## Results for crystals that contain silicon: effective electron masses

Below, the effective electron masses are listed for 18 crystals that contain silicon. These values were obtained from calculations with r2SCAN in GPAW 26.7.0. The crystal structures had been relaxed with PBE before these calculations were made. The column with the mean atomic mass is given by the formula alone and is not a calculated result.

```
crystal               mean atomic mass (u)  electron mass (mₑ)
TiSiO4 (I4_1md)                       23.3                2.23
NbSi2BiO8 (I-4m2)                     40.5                1.59
SiTeO4 (Cmmm)                         36.6                0.96
TiSiO4 (Cmmm)                         23.3                0.91
Zr3Si5C8 (P3m1)                       31.9                0.89
ZrSi5C6 (P3m1)                        25.3                0.82
Si3SnO8 (C2)                          27.6                0.78
Si2GeSnO8 (P1)                        31.3                0.67
SiGeO4 (C2)                           27.5                0.65
SnSiO4 (C2)                           35.1                0.63
SiCO4 (C2)                            17.3                0.58
Si2GeO6 (C2)                          25.0                0.53
SnSiO4 (F-43m)                        35.1                0.49
Li2ZnSiGeO6 (P2)                      25.1                0.49
Si3GeO8 (Cmmm)                        23.7                0.42
VCoSi (half-Heusler)                  46.0                0.40
SiC (P3m1)                            20.0                0.40
ZnSiN2 (P3m1)                         30.4                0.25
```

In this table, the effective electron mass does not follow the mean atomic mass in any clear way.

Some of the crystals here exist only on paper, and calculations of this kind cannot show whether all of them can be made.